### Calculated minimum direct gaps for a set of crystals of three elements

The following table reports calculated values of the minimum direct gaps for 14 crystals of three elements, obtained at the LDA level in ABINIT 10.8.3. The structures had been optimised beforehand with PBE+D3(BJ), a different method from that of the present calculations. The column of mean atomic masses derives from the formulas and not from the calculations.

| crystal | structure | mean atomic mass (u) | minimum direct gap (eV) |
|---|---|---|---|
| WTeS | R3m | 114 | 1.6 |
| BiSbBr6 | R3 | 101 | 2.3 |
| Sc2Te2Se | R3m | 85 | 1.0 |
| ZrHf2S6 | R-3 | 71 | 1.4 |
| MoSeS | P-6m2 | 69 | 0.9 |
| AlCuBr4 | Cmmm | 68 | 0.5 |
| WMoS4 | Pm | 68 | 1.6 |
| ZrHfS4 | P2/m | 66 | 0.8 |
| BaSiN2 | R3m | 48 | 1.1 |
| BeBrCl | Ima2 | 41 | 5.5 |
| Mg2ZnCl6 | C2/m | 36 | 4.5 |
| B2PN | Cmm2 | 17 | 0.8 |
| ScB5N6 | R32 | 15 | 2.2 |
| AlB7N8 | Amm2 | 13 | 2.7 |

The mean atomic masses do not follow the minimum direct gaps in any recognisable way across these crystals. Of the crystals in the table, BeBrCl has the largest minimum direct gap, at 5.5 eV, while AlCuBr4 has the smallest, at 0.5 eV.